Band gap and maximum atomic spin moment in crystals that contain iron

Calculations with HSE06 in the unnamed code give the band gap and maximum atomic spin moment shown here. The set holds 9 crystals that contain iron. Each crystal structure was first relaxed with PBE, then used in these calculations. Mean atomic mass needs no calculation. The formula alone gives it.

| crystal | structure | mean atomic mass (u) | band gap (eV) | max. spin moment of an atom (μB) |
|---|---|---|---|---|
| Na3LiFe4Se8 | P1 | 58 | 2.178 | 3.7 |
| Cs3FeF6 | Fm-3m | 57 | 5.166 | 4.2 |
| FeNiPd2O4 | C2/m | 49 | 0.000 | 1.3 |
| Fe7CoN2 | P4/mmm | 48 | 0.000 | 3.2 |
| Fe8CN | Fm-3m | 47 | 0.000 | 3.2 |
| GaInFeO4 | R3m | 43 | 0.000 | 3.6 |
| ZrFe2WO8 | Amm2 | 43 | 2.985 | 3.9 |
| BaCaNbFeO6 | F-43m | 42 | 2.743 | 4.1 |
| FeO | P4_2/mmc | 36 | 0.000 | 1.7 |

There is a tendency here. Crystals with a larger band gap mostly show a larger maximum atomic spin moment too. One exception is ZrFe2WO8 compared with BaCaNbFeO6. The band gap of ZrFe2WO8 is larger (2.985 eV against 2.743 eV). Its maximum atomic spin moment, 3.9 μB, is still smaller than the 4.1 μB of BaCaNbFeO6.